Here you find 6 crystals that contain tungsten. For each of them, the elastic constant C44, bulk modulus, Young's modulus and mean nearest-neighbour distance were calculated with vdW-DF-C09 in SIESTA 5.4.2, and the table shows the results.

```
crystal,C44 (GPa),bulk modulus (GPa),Young's modulus (GPa),mean nearest-neighbour distance (Å)
WO3 (ReO3 type),66.12,248.4,331.2,1.91
Ba2CaWO6 (I4/m),28.52,123.7,135.3,2.14
WS3 (ReO3 type),22.55,105.2,115.5,2.33
RhW (WC type),142.01,317.8,309.9,2.73
WMo (CsCl type),133.02,308.4,378.0,2.73
RuW (WC type),118.96,331.3,347.1,2.73
```

Of all crystals in the table, RhW has the highest elastic constant C44 (142.01 GPa), and WS3 has the lowest elastic constant C44 (22.55 GPa). On the whole, the elastic constant C44 rises with the bulk modulus: where the bulk modulus is higher, the elastic constant C44 is mostly higher too. RuW and RhW go against this tendency. The bulk modulus is 331.3 GPa for RuW and 317.8 GPa for RhW, so it is higher for RuW, but the elastic constant C44 of RuW is lower: 118.96 GPa compared with 142.01 GPa.